Listed below are the volume per atom, formation energy and maximum atomic spin moment of 14 crystals that contain nickel, as calculated in VASP 6.6.1 with PBE. Unlike the other columns, the mean atomic mass is not calculated but is determined by the formula alone.

```
crystal	structure	mean atomic mass (u)	volume per atom (Å³)	formation energy (eV/atom)	max. spin moment of an atom (μB)
FeNi2Ir	P-3m1	91.4	12.4	0.042	2.74
FeCoNiRe	Pmmm	89.9	11.5	0.102	0.55
Mn5NiSb5As4	P4/n	82.8	18.0	-0.001	3.09
LiLa2Ni2	P4/mbm	80.4	22.2	-0.240	0.00
FeNiTeSe	P3m1	80.3	17.5	-0.058	2.36
LaFeNi8Ge4	Fmm2	68.2	13.5	-0.378	1.93
Ni5CuRu	P-6m2	65.4	11.6	0.090	0.66
Ni2Cu3	Immm	61.6	11.5	0.016	0.20
Zr6Ni16Si7	Fm-3m	58.0	12.9	-0.775	0.00
Mg4Ga6Ni5	R3m	53.9	16.5	-0.207	0.00
K2InNiP2	Cmce	52.3	24.2	-0.260	0.00
VAl4Ni15	P4/mmm	52.0	11.2	-0.410	0.27
Ca2Ni6P5	I4/mmm	45.2	13.7	-0.779	0.00
Al2CoNi	Imm2	42.9	11.9	-0.618	0.49
```

The volume per atom does not appear to follow the formation energy in any consistent way across this set of crystals.